I computed volume per atom, density and density of states near the Fermi level for 9 crystals that contain bismuth with rev-vdW-DF2, using Quantum ESPRESSO. The results are in the table.

| crystal | volume per atom (Å³) | density (g/cm³) | DOS within 0.2 eV of the Fermi level (states/eV per atom) |
|---|---|---|---|
| Ge2Bi2O5 (P-3m1) | 15.42 | 7.69 | 0.081 |
| CoAuBi4 (C2/m) | 24.88 | 12.14 | 0.599 |
| ScGe2BiSe5 (P3m1) | 25.15 | 5.83 | 0.220 |
| WBiI (P-6m2) | 25.45 | 11.30 | 0.976 |
| GaGe2BiTe5 (P3m1) | 28.86 | 6.79 | 0.407 |
| GaGe2BiTe5 (R3m) | 29.44 | 6.66 | 0.315 |
| TaBiTe4 (P-6m2) | 30.20 | 8.25 | 0.892 |
| Ga2BiBr (P-6m2) | 30.94 | 5.75 | 0.258 |
| BiTe (rock salt) | 33.72 | 8.29 | 0.800 |

A higher density of states near the Fermi level tends to go with a higher density, though not in every case. GaGe2BiTe5 (R3m) and Ge2Bi2O5 go against this. GaGe2BiTe5 (R3m) has the higher density of states near the Fermi level (0.315 states/eV per atom against 0.081 states/eV per atom), yet its density is lower: 6.66 g/cm³ against 7.69 g/cm³. The density of states near the Fermi level ranges from 0.081 states/eV per atom for Ge2Bi2O5 to 0.976 states/eV per atom for WBiI.